Listed: effective electron mass and band gap of 9 crystals of three elements. All values were calculated with rSCAN in VASP. The calculations used structures previously relaxed with PBEsol.

```json
[
  {"crystal": "SiTeO4 (Cmmm)", "electron mass (mₑ)": 0.950, "band gap (eV)": 0.37},
  {"crystal": "SnTeO4 (Cmmm)", "electron mass (mₑ)": 0.431, "band gap (eV)": 0.80},
  {"crystal": "GaCuO2 (P6_3/mmc)", "electron mass (mₑ)": 0.478, "band gap (eV)": 1.29},
  {"crystal": "Zn3Cd2Te5 (R3m)", "electron mass (mₑ)": 0.107, "band gap (eV)": 1.34},
  {"crystal": "CsPbI3 (I4/mcm)", "electron mass (mₑ)": 0.189, "band gap (eV)": 1.69},
  {"crystal": "CsAu2Br3 (Cmcm)", "electron mass (mₑ)": 0.413, "band gap (eV)": 1.69},
  {"crystal": "Si7GeC8 (R3m)", "electron mass (mₑ)": 0.462, "band gap (eV)": 1.90},
  {"crystal": "Hf3Ge3N8 (P-6)", "electron mass (mₑ)": 0.335, "band gap (eV)": 2.08},
  {"crystal": "YNbO4 (Cmmm)", "electron mass (mₑ)": 0.856, "band gap (eV)": 2.69}
]
```

Band gap: maximum for YNbO4 (2.69 eV), minimum for SiTeO4 (0.37 eV). No clear relation between the effective electron mass and the band gap is seen in this table. Split by whether they contain tellurium, the crystals give mean band gaps of 0.84 eV (3 crystals) and 1.89 eV (the rest).